# Table of transverse speed of sound, elastic constant C33 and Young's modulus for crystals of three elements

We calculated the transverse speed of sound, elastic constant C33 and Young's modulus of 17 crystals of three elements with PBEsol. The calculations were run in VASP. The results are in the table. The column with the mean atomic mass needs no calculation. The formula is enough to find it.

```json
[
  {"crystal": "TaNbN2", "structure": "P-3m1", "mean atomic mass (u)": 75.5, "transverse speed of sound (km/s)": 4.17, "C33 (GPa)": 828.2, "Young's modulus (GPa)": 512.29},
  {"crystal": "Zr2TaC3", "structure": "I4/mmm", "mean atomic mass (u)": 66.6, "transverse speed of sound (km/s)": 4.67, "C33 (GPa)": 595.4, "Young's modulus (GPa)": 480.76},
  {"crystal": "NiPt2Ru", "structure": "P4/mmm", "mean atomic mass (u)": 137.5, "transverse speed of sound (km/s)": 2.77, "C33 (GPa)": 424.7, "Young's modulus (GPa)": 338.13},
  {"crystal": "Ti3Ru2W", "structure": "P4/mmm", "mean atomic mass (u)": 88.3, "transverse speed of sound (km/s)": 3.13, "C33 (GPa)": 363.9, "Young's modulus (GPa)": 258.15},
  {"crystal": "TaMoN", "structure": "R3m", "mean atomic mass (u)": 97.0, "transverse speed of sound (km/s)": 2.53, "C33 (GPa)": 463.5, "Young's modulus (GPa)": 227.42},
  {"crystal": "AlCuO2", "structure": "P6_3/mmc", "mean atomic mass (u)": 30.6, "transverse speed of sound (km/s)": 4.01, "C33 (GPa)": 580.1, "Young's modulus (GPa)": 214.43},
  {"crystal": "InB3P4", "structure": "P-4m2", "mean atomic mass (u)": 33.9, "transverse speed of sound (km/s)": 4.57, "C33 (GPa)": 257.0, "Young's modulus (GPa)": 203.73},
  {"crystal": "NiSb2O6", "structure": "P-31m", "mean atomic mass (u)": 44.2, "transverse speed of sound (km/s)": 3.25, "C33 (GPa)": 171.6, "Young's modulus (GPa)": 178.19},
  {"crystal": "ScIn3O6", "structure": "R3", "mean atomic mass (u)": 48.5, "transverse speed of sound (km/s)": 3.21, "C33 (GPa)": 219.2, "Young's modulus (GPa)": 176.50},
  {"crystal": "ScGaN2", "structure": "P3m1", "mean atomic mass (u)": 35.7, "transverse speed of sound (km/s)": 3.54, "C33 (GPa)": 196.0, "Young's modulus (GPa)": 154.69},
  {"crystal": "Ba2SnO4", "structure": "I4/mmm", "mean atomic mass (u)": 65.3, "transverse speed of sound (km/s)": 2.86, "C33 (GPa)": 204.6, "Young's modulus (GPa)": 140.46},
  {"crystal": "BaRh2P2", "structure": "I4/mmm", "mean atomic mass (u)": 81.0, "transverse speed of sound (km/s)": 2.76, "C33 (GPa)": 122.8, "Young's modulus (GPa)": 135.56},
  {"crystal": "GeSnS2", "structure": "P4/mmm", "mean atomic mass (u)": 63.9, "transverse speed of sound (km/s)": 2.80, "C33 (GPa)": 170.8, "Young's modulus (GPa)": 97.13},
  {"crystal": "Cd3SnS4", "structure": "P4/mmm", "mean atomic mass (u)": 73.0, "transverse speed of sound (km/s)": 2.42, "C33 (GPa)": 145.6, "Young's modulus (GPa)": 89.43},
  {"crystal": "LaGa3Rh", "structure": "I4mm", "mean atomic mass (u)": 90.2, "transverse speed of sound (km/s)": 1.99, "C33 (GPa)": 143.2, "Young's modulus (GPa)": 83.19},
  {"crystal": "Zn2CdSb2", "structure": "P-3m1", "mean atomic mass (u)": 97.3, "transverse speed of sound (km/s)": 1.64, "C33 (GPa)": 95.4, "Young's modulus (GPa)": 50.35},
  {"crystal": "Sn2SbBr", "structure": "P-6m2", "mean atomic mass (u)": 109.8, "transverse speed of sound (km/s)": 1.61, "C33 (GPa)": 64.0, "Young's modulus (GPa)": 40.58}
]
```

In most cases, a higher transverse speed of sound goes with a higher elastic constant C33. There may be exceptions. The trend does not hold for NiSb2O6 and TaMoN. NiSb2O6 has a transverse speed of sound of 3.25 km/s and TaMoN one of 2.53 km/s. Still, the elastic constant C33 of NiSb2O6 is lower: 171.6 GPa against 463.5 GPa. The same happens with ScGaN2 and NiPt2Ru. ScGaN2 has a higher transverse speed of sound than NiPt2Ru, 3.54 km/s compared with 2.77 km/s. Its elastic constant C33 is lower, though: 196.0 GPa compared with 424.7 GPa. Of all the crystals, Zr2TaC3 has the highest transverse speed of sound (4.67 km/s). Sn2SbBr has the lowest transverse speed of sound (1.61 km/s).